For 12 crystals of space group Cm that contain arsenic, we calculated the Young's modulus and formation energy with MACE-MPA-0+D3(BJ) in MACE, and the results are gathered in the table below.

| crystal | Young's modulus (GPa) | formation energy (eV/atom) |
|---|---|---|
| GaIn4Sb3As2 | 50.4 | -0.1017 |
| GaIn4Sb2As3 | 53.0 | -0.1330 |
| Ga3In3Sb4As2 | 55.9 | -0.1080 |
| Zn3In3AsP2Te3 | 59.0 | -0.2844 |
| AlGaIn8As10 | 59.6 | -0.2095 |
| In6SbAs2P3 | 61.1 | -0.1463 |
| Al2In3As5 | 66.0 | -0.2624 |
| Al3In3SbAs2P3 | 77.9 | -0.2740 |
| Al3Ga3SbAs5 | 85.1 | -0.3117 |
| Al5InAs5P | 90.6 | -0.4004 |
| AlGa5As6 | 94.9 | -0.3381 |
| Al6SbAs3P2 | 96.0 | -0.4064 |

The formation energy ranges from -0.4064 eV/atom for Al6SbAs3P2 up to -0.1017 eV/atom for GaIn4Sb3As2. Crystals with a higher Young's modulus mostly have a lower formation energy, although this is a tendency rather than a strict rule. An exception appears with In6SbAs2P3 and Zn3In3AsP2Te3. The formation energy of In6SbAs2P3 is higher (-0.1463 eV/atom, against -0.2844 eV/atom for Zn3In3AsP2Te3), even though In6SbAs2P3 has the higher Young's modulus (61.1 GPa, against 59.0 GPa). Averaged over the 7 crystals that contain aluminium, the formation energy is -0.3146 eV/atom, compared with -0.1547 eV/atom for the remaining crystals.